Computed Fermi velocity and net spin moment per atom in crystals of three elements

All Fermi velocity and net spin moment per atom values in the following table come from LDA calculations in CP2K 2026.2. The table covers 11 crystals of three elements. Before these calculations, I relaxed the crystal structures with a different method, PBEsol.

| crystal | structure | mean Fermi velocity (×10⁵ m/s) | net moment per atom (μB) |
|---|---|---|---|
| MnCrTe2 | P-3m1 | 3.58 | 1.836 |
| MnCo2Sb | Heusler | 4.19 | 1.488 |
| TlFeCo2 | Heusler | 4.44 | 1.327 |
| MnZnSe2 | P-3m1 | 3.14 | 1.214 |
| MnGaNi2 | I4/mmm | 4.60 | 1.024 |
| MnSiSb2 | P3m1 | 4.37 | 0.920 |
| LaMnZn2 | P4/mmm | 3.81 | 0.839 |
| ScVCu2 | P4/mmm | 2.43 | 0.399 |
| CrCo2Si | Heusler | 1.19 | 0.000 |
| CrNiAs2 | P-3m1 | 2.43 | 0.000 |
| MnFeCo | P3m1 | 2.84 | 0.000 |

A larger net spin moment per atom tends to come with a higher Fermi velocity here, although the pattern is not strict. Not every pair fits. The Fermi velocity of MnCrTe2 is lower than that of MnGaNi2 (3.58 ×10⁵ m/s against 4.60 ×10⁵ m/s), although the net spin moment per atom of MnCrTe2 is larger (1.836 μB against 1.024 μB). I also find an exception in MnZnSe2 and MnSiSb2. With a larger net spin moment per atom than MnSiSb2 (1.214 μB versus 0.920 μB), MnZnSe2 still has a lower Fermi velocity, 3.14 ×10⁵ m/s versus 4.37 ×10⁵ m/s. Of all entries, MnGaNi2 has the highest Fermi velocity, at 4.60 ×10⁵ m/s, and CrCo2Si the lowest, at 1.19 ×10⁵ m/s. If I take only the 3 crystals that contain chromium, the mean Fermi velocity is 2.40 ×10⁵ m/s. Without them it is 3.73 ×10⁵ m/s.